For 15 crystals of space group P-6m2 that contain zinc I computed the mean nearest-neighbour distance, band gap and density with r2SCAN in GPAW 26.7.0. The table gives the results. The mean atomic mass requires no calculation beyond the formula itself.

| crystal | mean nearest-neighbour distance (Å) | mean atomic mass (u) | band gap (eV) | density (g/cm³) |
|---|---|---|---|---|
| Mg3ZnO4 | 2.0093 | 25.3 | 3.008 | 3.8 |
| Mg2ZnO3 | 2.0071 | 27.0 | 2.485 | 4.0 |
| ZnAl2GeO6 | 1.8485 | 28.8 | 0.000 | 4.6 |
| ZnBC | 1.9232 | 29.4 | 0.000 | 4.6 |
| Mg7Zn | 3.0717 | 29.4 | 0.000 | 2.3 |
| MgZnO2 | 2.0021 | 30.4 | 1.798 | 4.5 |
| Ca3ZnO4 | 2.1937 | 31.2 | 2.547 | 3.4 |
| Ca2ZnO3 | 2.2068 | 32.3 | 1.911 | 3.6 |
| RbZnCO3F | 1.7231 | 32.8 | 1.708 | 4.1 |
| CaZnO2 | 2.1721 | 34.4 | 1.264 | 4.1 |
| ZnIn2GeO6 | 1.9545 | 46.4 | 0.000 | 6.4 |
| ZnCo6P4 | 2.2557 | 49.4 | 0.000 | 7.4 |
| ZnCd2O3 | 2.1738 | 56.4 | 0.000 | 6.6 |
| MgZnSe2 | 2.5084 | 61.9 | 0.526 | 4.4 |
| Zn4As2Se | 2.3709 | 70.0 | 0.000 | 4.9 |

In general, where the band gap is larger, the density tends to be lower. Compared with Mg7Zn, MgZnO2 has a larger band gap (1.798 eV against 0.000 eV) and still a density that is higher (4.5 g/cm³ against 2.3 g/cm³). Averaged over the 10 crystals that contain oxygen, the band gap is 1.472 eV, against 0.105 eV for the rest.